### Results for crystals of space group P4/nmm: Young's modulus and elastic constant C44

Using UPET with PET-OMat-S, I calculated the Young's modulus and elastic constant C44 of 12 crystals of space group P4/nmm, as listed below.

<table>
<tr><th>crystal</th><th>Young's modulus (GPa)</th><th>C44 (GPa)</th></tr>
<tr><td>NaPbSb</td><td>8</td><td>1.47</td></tr>
<tr><td>CsLiBrCl</td><td>16</td><td>5.01</td></tr>
<tr><td>ThPb2</td><td>47</td><td>5.58</td></tr>
<tr><td>CuAuAs</td><td>31</td><td>6.04</td></tr>
<tr><td>NaHgSb</td><td>18</td><td>6.24</td></tr>
<tr><td>KLiSe</td><td>37</td><td>13.66</td></tr>
<tr><td>NiPd2IrGe2</td><td>90</td><td>18.39</td></tr>
<tr><td>ZrTiCu</td><td>92</td><td>39.85</td></tr>
<tr><td>CoRuAs</td><td>207</td><td>66.07</td></tr>
<tr><td>ZrAg</td><td>117</td><td>68.17</td></tr>
<tr><td>TaSN</td><td>222</td><td>71.39</td></tr>
<tr><td>NbSiBi</td><td>184</td><td>96.31</td></tr>
</table>

The elastic constant C44 ranged from 1.47 GPa for NaPbSb up to 96.31 GPa for NbSiBi. There was a general tendency for a higher elastic constant C44 to go with a higher Young's modulus. One exception was NaHgSb: its elastic constant C44 was higher than that of ThPb2 (6.24 GPa against 5.58 GPa), yet its Young's modulus was lower (18 GPa against 47 GPa).